We calculated the phonon-limited resistivity at 300 K and density of 11 crystals of three elements with r2SCAN. The runs were done in the unnamed code. The table below collects the results.

| crystal | structure | resistivity from phonons at 300 K (μΩ cm) | density (g/cm³) |
|---|---|---|---|
| AlGaCo2 | Heusler | 4.9 | 7.84 |
| In4NiPd | P4/mmm | 6.3 | 8.36 |
| Al3CuRu2 | P4/mmm | 7.7 | 7.27 |
| InCu2Sb | P-6m2 | 7.9 | 8.09 |
| InAg2Au | P3m1 | 8.2 | 11.67 |
| W2SiGe | P-6m2 | 15.1 | 12.68 |
| ZrTi3N4 | Pmmm | 25.2 | 5.92 |
| TaW2N3 | P-62m | 25.4 | 15.76 |
| NbWC2 | P-6m2 | 31.3 | 11.39 |
| HfNbN | P3m1 | 33.5 | 10.91 |
| ZrTiSi | P4/nmm | 39.2 | 5.25 |

At 15.76 g/cm³, TaW2N3 shows the highest density of the set. ZrTiSi shows the lowest, with 5.25 g/cm³. We find no clear trend between the phonon-limited resistivity at 300 K and the density. For the 3 crystals that contain tungsten, the density averages 13.28 g/cm³. For the others, it averages 8.16 g/cm³.